**Calculated mean nearest-neighbour distance and density of crystals of space group P4/mmm**

The table lists the mean nearest-neighbour distance and density of 7 crystals of space group P4/mmm, calculated with vdW-DF-cx in SIESTA 5.4.2. No calculation is needed for the mean atomic mass, which follows from the formula.

\begin{tabular}{lrrr}
\hline
crystal & mean atomic mass (u) & mean nearest-neighbour distance (Å) & density (g/cm³) \\
\hline
TaCo2Ag & 101.7 & 2.5987 & 12.738 \\
CaMgF4 & 23.4 & 2.2403 & 3.233 \\
ScGaN2 & 35.7 & 2.1973 & 5.545 \\
Pt5PbSb & 186.3 & 2.8055 & 16.722 \\
K2PtCl4 & 59.3 & 2.5660 & 3.598 \\
CaCdF4 & 38.1 & 2.3450 & 4.773 \\
CsRbCl2 & 72.3 & 3.4280 & 3.873 \\
\hline
\end{tabular}

Mean nearest-neighbour distance: maximum 3.4280 Å (CsRbCl2), minimum 2.1973 Å (ScGaN2). Mean atomic mass and mean nearest-neighbour distance mostly rise together: a higher mean atomic mass usually means a larger mean nearest-neighbour distance. TaCo2Ag and CsRbCl2 go against this. TaCo2Ag has the higher mean atomic mass (101.7 u against 72.3 u), yet its mean nearest-neighbour distance is smaller: 2.5987 Å against 3.4280 Å.